We calculated elastic constant C11, elastic constant C44 and Young's modulus for 7 crystals with the fcc structure with PBEsol in VASP, and the results are collected in the table below.

```json
[
  {"crystal": "Cu", "C11 (GPa)": 205.5, "C44 (GPa)": 92.1, "Young's modulus (GPa)": 157.7},
  {"crystal": "Lu", "C11 (GPa)": 74.8, "C44 (GPa)": 36.0, "Young's modulus (GPa)": 71.9},
  {"crystal": "Sc", "C11 (GPa)": 74.1, "C44 (GPa)": 35.2, "Young's modulus (GPa)": 65.1},
  {"crystal": "Gd", "C11 (GPa)": 50.2, "C44 (GPa)": 27.3, "Young's modulus (GPa)": 49.2},
  {"crystal": "Pr", "C11 (GPa)": 32.3, "C44 (GPa)": 41.5, "Young's modulus (GPa)": 47.3},
  {"crystal": "Yb", "C11 (GPa)": 21.7, "C44 (GPa)": 21.1, "Young's modulus (GPa)": 26.1},
  {"crystal": "Cs", "C11 (GPa)": 2.5, "C44 (GPa)": 1.6, "Young's modulus (GPa)": 2.2}
]
```

Cu comes out on top for Young's modulus with 157.7 GPa, while Cs sits at the bottom with 2.2 GPa. Every crystal holds the same place whether ranked by elastic constant C11 or by Young's modulus.